What follows is a set of 10 films that contain gallium, with the electron affinity and minimum direct gap of each worked out by calculation with HSE06@PBE in GPAW. Each structure had first been relaxed with LDA, a separate method from that used for the calculations themselves.

| crystal | crystal structure | film | electron affinity (eV) | minimum direct gap (eV) |
|---|---|---|---|---|
| Al2GaP3(11-20) | P3m1 | 5.8 Å | 4.9 | 1.3 |
| AlGa2P3(11-20) | P3m1 | 5.7 Å | 4.9 | 1.3 |
| GaSb(110) | zinc blende | 8.6 Å | 3.7 | 1.6 |
| GaBP2(11-20) | R3m | 7.0 Å | 4.3 | 1.8 |
| Ga3AlAs4(010) | Cm | 9.9 Å | 3.6 | 2.2 |
| GaAlAs2(010) | Cm | 9.9 Å | 3.7 | 2.3 |
| GaInO3(0001) | R-3 | 4.7 Å | 3.5 | 3.0 |
| Al2GaInO6(10-10) | P-3m1 | 10.9 Å | 3.7 | 3.4 |
| AgGaS2(110) | I-42d | 4.0 Å | 3.4 | 3.8 |
| RbGaF4(100) | I-4m2 | 14.8 Å | 3.2 | 7.3 |

The minimum direct gap and the electron affinity pull in opposite directions for most of these crystals, a larger minimum direct gap generally coming with a smaller electron affinity. The trend is not without exceptions. The minimum direct gap of Al2GaInO6(10-10) is larger than that of Ga3AlAs4(010), 3.4 eV compared with 2.2 eV, but the electron affinity of Al2GaInO6(10-10) is larger: 3.7 eV against 3.6 eV. Averaged over the 3 crystals that contain phosphorus, the electron affinity is 4.7 eV. For the others, it is 3.5 eV.